### Calculated formation energy, Fermi velocity and mean nearest-neighbour distance of crystals that contain arsenic

Table entries give the formation energy, Fermi velocity and mean nearest-neighbour distance for 10 crystals that contain arsenic. These values come from LDA calculations carried out in VASP 6.6.1.

| crystal | structure | formation energy (eV/atom) | mean Fermi velocity (×10⁵ m/s) | mean nearest-neighbour distance (Å) |
|---|---|---|---|---|
| AlBSbAs | R3m | 0.2572 | 9.00 | 2.220 |
| GaBSbAs | P3m1 | 0.2468 | 8.43 | 2.241 |
| FeSiAs | half-Heusler | −0.2382 | 3.88 | 2.364 |
| Sc2AsO | R-3m | −2.2181 | 4.30 | 2.376 |
| ScCuAsCl | R3m | −0.7542 | 2.65 | 2.414 |
| GaNiAs | half-Heusler | −0.3267 | 7.17 | 2.433 |
| Al2AsP | R-3m | −0.3232 | 7.18 | 2.536 |
| PdSiAs | half-Heusler | −0.1800 | 6.88 | 2.555 |
| NbAs2 | I4/mmm | −0.4702 | 8.18 | 2.736 |
| ErAs | rock salt | −1.3455 | 0.54 | 2.831 |

Where the Fermi velocity is higher, the formation energy is mostly higher too. NbAs2 and FeSiAs run against this tendency. NbAs2 has the higher Fermi velocity (8.18 ×10⁵ m/s against 3.88 ×10⁵ m/s), yet its formation energy is lower (−0.4702 eV/atom against −0.2382 eV/atom). Sc2AsO and ScCuAsCl form a second exception. Sc2AsO has the higher Fermi velocity of the two, at 4.30 ×10⁵ m/s against 2.65 ×10⁵ m/s. Its formation energy, however, is lower than that of ScCuAsCl, at −2.2181 eV/atom against −0.7542 eV/atom. The Fermi velocity ranges from 0.54 ×10⁵ m/s for ErAs to 9.00 ×10⁵ m/s for AlBSbAs.